## Table of density and lattice parameter a, crystals with the hcp structure

Set: 8 crystals with the hcp structure. Quantities: density and lattice parameter a. Source: SevenNet-l3i5 calculations in SevenNet.

| crystal | density (g/cm³) | a (Å) |
|---|---|---|
| Al | 2.718 | 2.83 |
| Sc | 3.020 | 3.31 |
| Sb | 7.374 | 3.38 |
| Nb | 8.131 | 2.85 |
| Lu | 9.835 | 3.52 |
| Tl | 10.860 | 3.54 |
| Bi | 11.022 | 3.53 |
| Os | 22.006 | 2.76 |

In this set, the density does not follow the lattice parameter a. The lattice parameter a spans from 2.76 Å for Os to 3.54 Å for Tl.